## Values of elastic constant C33 and minimum optical phonon frequency for crystals that contain niobium

Each of the 10 crystals that contain niobium below is given with its elastic constant C33 and minimum optical phonon frequency. These were calculated with SevenNet-l3i5 in SevenNet 0.13.0.

<table>
<tr><th>crystal</th><th>structure</th><th>C33 (GPa)</th><th>min. optical phonon at Γ (cm⁻¹)</th></tr>
<tr><td>TaNbC2</td><td>P4/mmm</td><td>663.5</td><td>121.79</td></tr>
<tr><td>Ta2NbC3</td><td>P3</td><td>638.5</td><td>94.91</td></tr>
<tr><td>TaNbVN3</td><td>P3m1</td><td>526.0</td><td>57.83</td></tr>
<tr><td>Zr2Ta3NbN6</td><td>P-6m2</td><td>506.6</td><td>64.29</td></tr>
<tr><td>Hf2TaNb2C5</td><td>R3m</td><td>478.1</td><td>71.88</td></tr>
<tr><td>TiTaNbN3</td><td>I4mm</td><td>461.1</td><td>80.97</td></tr>
<tr><td>NbMoN2</td><td>P-6</td><td>457.1</td><td>72.68</td></tr>
<tr><td>Zr7NbC4</td><td>R3m</td><td>199.7</td><td>137.47</td></tr>
<tr><td>HfNbO4</td><td>I-4m2</td><td>175.6</td><td>101.02</td></tr>
<tr><td>TiNbAl5Co</td><td>P4/mmm</td><td>170.5</td><td>−33.19</td></tr>
</table>

No clear link between minimum optical phonon frequency and elastic constant C33 appears in these data.

Read negative values in the phonon table as imaginary frequencies. Any imaginary frequency marks the structure as unstable in this form.